## Table of ionisation energy, minimum direct gap and electron affinity: films that contain arsenic

Calculated with PBE in CP2K 2026.2, the ionisation energy, minimum direct gap and electron affinity of 8 films that contain arsenic are listed here. All calculations use structures relaxed with LDA.

```
crystal,crystal structure,film,ionisation energy (eV),minimum direct gap (eV),electron affinity (eV)
Ga2AsP(11-20),R3m,9.7 Å,5.1,1.2,4.297
InAgAsI(11-20),R3m,4.3 Å,5.3,2.0,3.412
Al2AsP(11-20),P3m1,3.9 Å,6.0,2.3,3.861
Ga3SbAsP(11-20),P3m1,8.0 Å,4.8,1.3,3.901
GaInAsN(11-20),R3m,3.7 Å,5.4,2.0,3.549
Ga5AsP2N2(11-20),R3m,5.4 Å,5.2,0.8,4.406
Ga3AsP2(11-20),P3m1,3.9 Å,5.5,2.0,3.755
Hg2AsI(11-20),R3m,8.9 Å,5.1,1.3,3.761
```

Ionisation energy ranges from 4.8 eV for Ga3SbAsP(11-20) to 6.0 eV for Al2AsP(11-20). Broadly, ionisation energy rises with minimum direct gap. The tendency fails for Ga3SbAsP(11-20) and Ga5AsP2N2(11-20): minimum direct gap 1.3 eV against 0.8 eV, ionisation energy 4.8 eV against 5.2 eV. The crystal with the larger minimum direct gap, Ga3SbAsP(11-20), has the lower ionisation energy.